## Table of substitution energy and density of states near the Fermi level for iron-doped crystals

For 13 iron-doped crystals I calculated the substitution energy and density of states near the Fermi level with HSE06, running the calculations in the unnamed plane-wave code. The results are in the table that follows.

```
crystal   crystal structure                      defect  substitution energy (eV)  DOS within 0.4 eV of the Fermi level (states/eV per atom)
Ru                      hcp  Fe-doped, cell of 36 atoms                       0.3                                                      0.597
MnPd              CsCl type  Fe-doped, cell of 32 atoms                       1.0                                                      0.411
ZrNi2Si2             I4/mmm  Fe-doped, cell of 25 atoms                       1.7                                                      0.378
Al2Pt          antifluorite  Fe-doped, cell of 48 atoms                       3.5                                                      0.336
Mn5Si3             P6_3/mcm  Fe-doped, cell of 32 atoms                      -0.6                                                      0.254
Al3Ni2                P-3m1  Fe-doped, cell of 45 atoms                       2.6                                                      0.246
MnAl12                 Im-3  Fe-doped, cell of 52 atoms                      -0.3                                                      0.229
Au5Sn                   R32  Fe-doped, cell of 24 atoms                       0.2                                                      0.225
PtTe2             CdI2 type  Fe-doped, cell of 27 atoms                       1.6                                                      0.202
PtSi                   Pnma  Fe-doped, cell of 32 atoms                       1.5                                                      0.195
TaAl3                I4/mmm  Fe-doped, cell of 36 atoms                       0.6                                                      0.164
Sb                     R-3m  Fe-doped, cell of 32 atoms                       2.8                                                      0.163
NbAlRu2             Heusler  Fe-doped, cell of 32 atoms                       2.0                                                      0.023
```

If I sort the crystals by density of states near the Fermi level, the substitution energies show no clear pattern along the list.

The defects are neutral, and their energies are for atoms exchanged with the pure elements.